**Calculated values: mean nearest-neighbour distance, interlayer binding energy and layer spacing of sheets that contain bromine**

All values below are calculated results, not measurements: mean nearest-neighbour distance, interlayer binding energy and layer spacing of 12 sheets that contain bromine, obtained with PBE+D3(BJ) using GPAW.

| crystal | form | mean nearest-neighbour distance (Å) | binding energy of the two layers (J/m²) | layer spacing (Å) |
|---|---|---|---|---|
| Zn2PBr | turned 180°, Br over Zn | 2.36 | 0.29 | 6.820 |
| ZrBrN | turned 180°, Br over Br | 2.39 | 0.23 | 10.210 |
| NiBrCl | turned 180°, Cl over Ni | 2.44 | 0.23 | 5.900 |
| Hf2IBrN2 | parallel, I over Hf | 2.42 | 0.32 | 10.096 |
| PtBrCl | parallel, Br over Br | 2.57 | 0.39 | 5.085 |
| ZrTiBr2 | parallel, Br over Br | 2.69 | 0.29 | 9.716 |
| ZrAsBr | parallel, As over Br | 2.69 | 0.26 | 6.747 |
| NbBrN | turned 180°, Br over Br | 2.28 | 0.48 | 5.528 |
| GaCBr | parallel, Br over C | 2.08 | 0.28 | 10.213 |
| VAsBr | parallel, As over a hollow | 2.51 | 0.56 | 6.248 |
| NiBr2 | parallel, Br over a deeper Br | 2.53 | 0.24 | 6.069 |
| InBiPBr | turned 180°, Bi over P | 2.84 | 0.46 | 8.001 |

The largest mean nearest-neighbour distance in the table belongs to InBiPBr (2.84 Å), the smallest to GaCBr (2.08 Å). Layer spacing and mean nearest-neighbour distance show no clear relation in this table.